### Exercise: volume per atom, density and Fermi velocity for a set of crystals of space group P-6m2

The volume per atom, density and Fermi velocity of 10 crystals of space group P-6m2 appear in the table that follows. They come from calculations with AM05, carried out in SIESTA.

| crystal | volume per atom (Å³) | density (g/cm³) | mean Fermi velocity (×10⁵ m/s) |
|---|---|---|---|
| Au3Sn | 19.0 | 15.5 | 11.796 |
| InCu2Sb | 18.6 | 8.1 | 10.308 |
| Cu2TeSe | 18.6 | 7.5 | 6.450 |
| Cu2SeS | 15.6 | 6.3 | 4.658 |
| BaAlSi | 27.0 | 3.9 | 4.440 |
| NbMoN2 | 10.2 | 8.8 | 4.119 |
| VMoN2 | 9.2 | 7.9 | 3.801 |
| NbMoAs2 | 16.4 | 8.6 | 3.777 |
| TaMoN2 | 10.2 | 12.4 | 3.620 |
| TiMoN2 | 9.6 | 7.4 | 2.734 |

Of all the crystals listed, Au3Sn has the highest Fermi velocity (11.796 ×10⁵ m/s) and TiMoN2 the lowest (2.734 ×10⁵ m/s). As a general tendency, where the Fermi velocity is higher, the volume per atom is larger too. Compare InCu2Sb with BaAlSi: InCu2Sb has the higher Fermi velocity, 10.308 ×10⁵ m/s as against 4.440 ×10⁵ m/s, and yet its volume per atom (18.6 Å³) is smaller than that of BaAlSi (27.0 Å³).